# Calculated Poisson's ratio, transverse speed of sound and minimum direct gap for crystals of space group P-3m1

Below are Poisson's ratio, transverse speed of sound and minimum direct gap for 8 crystals of space group P-3m1. They come from calculations with PBEsol, carried out in GPAW 26.7.0.

```
crystal	Poisson's ratio	transverse speed of sound (km/s)	minimum direct gap (eV)
Y2O3	0.344	3.047	4.6
Mg2GeO4	0.268	3.984	3.3
K2AgBr3	0.376	1.291	2.4
Ba3SeO2	0.287	2.258	1.6
ScIn2N3	0.257	3.915	1.2
LiIrS2	0.265	2.544	1.2
SiGe	0.223	3.778	0.6
CaMg2Bi2	0.242	2.052	0.6
```

Mg2GeO4 and LiIrS2 are almost equal in Poisson's ratio, at 0.268 and 0.265, but clearly apart in minimum direct gap, at 3.3 eV and 1.2 eV. On the whole, the minimum direct gap rises with the Poisson's ratio: where the Poisson's ratio is higher, the minimum direct gap is mostly larger too. Compare K2AgBr3 and Y2O3: Poisson's ratio 0.376 and 0.344, minimum direct gap 2.4 eV and 4.6 eV. Here the crystal with the higher Poisson's ratio has the smaller minimum direct gap, against the trend.